# The volume per atom and Fermi velocity of crystals of space group P4/mmm

The volume per atom and Fermi velocity of 16 crystals of space group P4/mmm were computed with PBEsol. GPAW was used for all runs, and the table shows the results.

| crystal | volume per atom (Å³) | mean Fermi velocity (×10⁵ m/s) |
|---|---|---|
| AgSbSe2 | 22.64 | 4.438 |
| NaInO | 16.56 | 5.531 |
| InCuPt2 | 15.19 | 6.136 |
| NbCo2Cu | 11.97 | 4.029 |
| NiAg2Rh | 14.32 | 2.689 |
| GaCuSe2 | 17.88 | 7.607 |
| In2PN | 16.63 | 5.173 |
| NiPtRu2 | 13.12 | 3.019 |
| ZnHgSeS | 19.58 | 6.633 |
| Nb2PtRu | 15.65 | 4.609 |
| HfCrFe2 | 12.82 | 2.121 |
| Ti2FeRu | 13.35 | 3.635 |
| MnAl | 12.83 | 4.625 |
| RuMo | 14.32 | 6.194 |
| TaRu | 15.50 | 5.057 |
| In2SbAs | 25.05 | 7.998 |

The Fermi velocity is highest for In2SbAs (7.998 ×10⁵ m/s) and lowest for HfCrFe2 (2.121 ×10⁵ m/s). Crystals with a higher Fermi velocity mostly have a larger volume per atom as well. An exception to the trend: RuMo has a higher Fermi velocity than AgSbSe2 (6.194 ×10⁵ m/s against 4.438 ×10⁵ m/s), but a smaller volume per atom (14.32 Å³ against 22.64 Å³). Of the crystals in the table, 4 contain indium. They average 6.210 ×10⁵ m/s in Fermi velocity. The remaining crystals average 4.555 ×10⁵ m/s.